Calculated Young's modulus, maximum zone-centre phonon frequency without LO shift and lattice parameter a of crystals of space group Pmn2_1 that contain carbon

For 7 crystals of space group Pmn2_1 that contain carbon I calculated the Young's modulus, maximum zone-centre phonon frequency without LO shift and lattice parameter a with PET-OMat-S, using UPET 0.3.1, and the following table sets out the results.

| crystal | Young's modulus (GPa) | max. phonon at Γ, no LO shift (cm⁻¹) | a (Å) |
|---|---|---|---|
| ZnGeB2C | 133.30 | 1188.0 | 2.800 |
| CdGeB2C | 112.26 | 1125.3 | 2.855 |
| HgGeB2C | 95.74 | 989.8 | 2.869 |
| Co2CS | 134.36 | 636.0 | 2.805 |
| ZrHfC | 235.48 | 590.7 | 3.377 |
| Co2TeC | 120.11 | 585.3 | 2.936 |
| Ti2SiC | 227.64 | 532.5 | 2.989 |

If I compare two crystals from the table, the one with the higher maximum zone-centre phonon frequency without LO shift more often than not has the smaller lattice parameter a. Not every pair fits. For CdGeB2C and Co2CS the maximum zone-centre phonon frequency without LO shift is 1125.3 cm⁻¹ and 636.0 cm⁻¹, the lattice parameter a 2.855 Å and 2.805 Å, so CdGeB2C has the larger lattice parameter a in spite of its higher maximum zone-centre phonon frequency without LO shift. Of the crystals in the table, ZrHfC has the largest lattice parameter a (3.377 Å) and ZnGeB2C the smallest (2.800 Å).